**Computed mean nearest-neighbour distance and bulk modulus in crystals that contain gallium**

For 9 crystals that contain gallium, the mean nearest-neighbour distance and bulk modulus were calculated with PBE, using CP2K 2026.2. The values are collected below. Not all of these crystals are necessarily possible to make. The calculations do not settle that, and some exist only on paper.

| crystal | structure | mean nearest-neighbour distance (Å) | bulk modulus (GPa) |
|---|---|---|---|
| AlGa2InSb4 | Cm | 2.72 | 43 |
| GaAlAs2 | P4/mmm | 2.68 | 77 |
| LiGaTe2 | R3m | 2.63 | 25 |
| AlGaCu | half-Heusler | 2.51 | 86 |
| Ga4SbAs2P | I-42m | 2.47 | 58 |
| Ga2AsP | P3m1 | 2.42 | 68 |
| AlGaSbN | Pmm2 | 2.16 | 73 |
| GaBiO3 | R32 | 2.12 | 141 |
| GaAlN2 | P-4m2 | 1.92 | 180 |

Sorting by bulk modulus roughly sorts by mean nearest-neighbour distance as well, but in the opposite direction. Compare GaAlAs2 and Ga4SbAs2P: the bulk modulus is 77 GPa for GaAlAs2 and 58 GPa for Ga4SbAs2P, while the mean nearest-neighbour distance is 2.68 Å and 2.47 Å. So here the higher bulk modulus goes with the larger mean nearest-neighbour distance. The tendency also breaks for AlGaCu and Ga2AsP. The bulk modulus is higher for AlGaCu (86 GPa) than for Ga2AsP (68 GPa), yet the mean nearest-neighbour distance is larger for AlGaCu (2.51 Å) than for Ga2AsP (2.42 Å). The mean nearest-neighbour distance ranges from 1.92 Å for GaAlN2 up to 2.72 Å for AlGa2InSb4.